Calculated Young's modulus, effective hole mass and maximum zone-centre phonon frequency without LO shift of crystals that contain carbon

The table lists the Young's modulus, effective hole mass and maximum zone-centre phonon frequency without LO shift of 7 crystals that contain carbon, as calculated at the PBEsol level with VASP.

```
crystal     structure  Young's modulus (GPa)  hole mass (mₑ)  max. phonon at Γ, no LO shift (cm⁻¹)
ZnCO3            R-3c                 145.54           1.661                                  1404
SiCO4            P2_1                 145.55           2.551                                  1223
B2CS              R3m                 329.34           0.407                                  1031
Si3CO8           Cmmm                 322.63           1.355                                   954
SiC          wurtzite                 433.76           0.733                                   826
Si2SnC3         I-4m2                 333.62           0.432                                   793
Be2C     antifluorite                 512.46           0.298                                   708
```

Among the crystals listed, the Young's modulus is highest for Be2C, at 512.46 GPa, and lowest for ZnCO3, at 145.54 GPa. A tendency is observed for the Young's modulus to be lower where the maximum zone-centre phonon frequency without LO shift is higher. Not every pair fits. For B2CS the maximum zone-centre phonon frequency without LO shift is 1031 cm⁻¹ and the Young's modulus is 329.34 GPa. For Si3CO8 they are 954 cm⁻¹ and 322.63 GPa. The Young's modulus of B2CS is higher, although its maximum zone-centre phonon frequency without LO shift is higher.